**Calculated density, elastic constant C12 and volume per atom of crystals of space group F-43m**

Using UPET, the density, elastic constant C12 and volume per atom were calculated at the PET-OMAD-S level for 11 crystals of space group F-43m, and the values are summarised in the following table.

| crystal | density (g/cm³) | C12 (GPa) | volume per atom (Å³) |
|---|---|---|---|
| ZnTeO4 | 2.62 | 61 | 27.119 |
| Ca2LiGe | 2.89 | 26 | 22.923 |
| AgPd2Sn | 11.12 | 147 | 16.399 |
| LiAgPtSn | 10.89 | 106 | 16.345 |
| ZrTiIr4 | 15.66 | 205 | 16.041 |
| Li2AlAg | 4.08 | 45 | 15.128 |
| Li2InRh | 6.37 | 72 | 15.084 |
| HfAlIrRu | 13.76 | 140 | 15.046 |
| Li2GaPd | 5.81 | 65 | 13.581 |
| Li2AlPt | 7.29 | 74 | 13.441 |
| ZrSn5N8 | 7.13 | 130 | 13.263 |

The density and the elastic constant C12 broadly increase together across the table. The comparison of Ca2LiGe with ZnTeO4 runs counter to this trend. Although Ca2LiGe has the higher density of the two (2.89 g/cm³ against 2.62 g/cm³), its elastic constant C12 is lower (26 GPa against 61 GPa). Averaged over the 6 crystals that contain lithium, the elastic constant C12 is 65 GPa. For the other crystals the mean is 137 GPa.